### Data on surface energy and mean nearest-neighbour distance for films that contain cadmium

The table lists surface energy and mean nearest-neighbour distance for 6 films that contain cadmium, calculated with PET-OMAD-S in UPET 0.3.1.

| crystal | crystal structure | film | surface energy (J/m²) | mean nearest-neighbour distance (Å) |
|---|---|---|---|---|
| Cd2TeSe(11-20) | P3m1 | 4.4 Å | 0.2 | 2.6151 |
| NaCd(010) | Pmmn | 13.1 Å | 0.3 | 3.0368 |
| LiCd(111) | Fd-3m | 11.2 Å | 0.7 | 2.7604 |
| CdSnAs2(110) | I-42d | 6.5 Å | 0.5 | 2.5995 |
| CdSnSb2(11-20) | R3m | 7.1 Å | 0.4 | 2.7916 |
| MgCd2Te3(010) | Imm2 | 6.9 Å | 0.3 | 2.7626 |

The mean nearest-neighbour distance is largest for NaCd(010) (3.0368 Å) and smallest for CdSnAs2(110) (2.5995 Å). Between surface energy and mean nearest-neighbour distance there is no evident correlation here.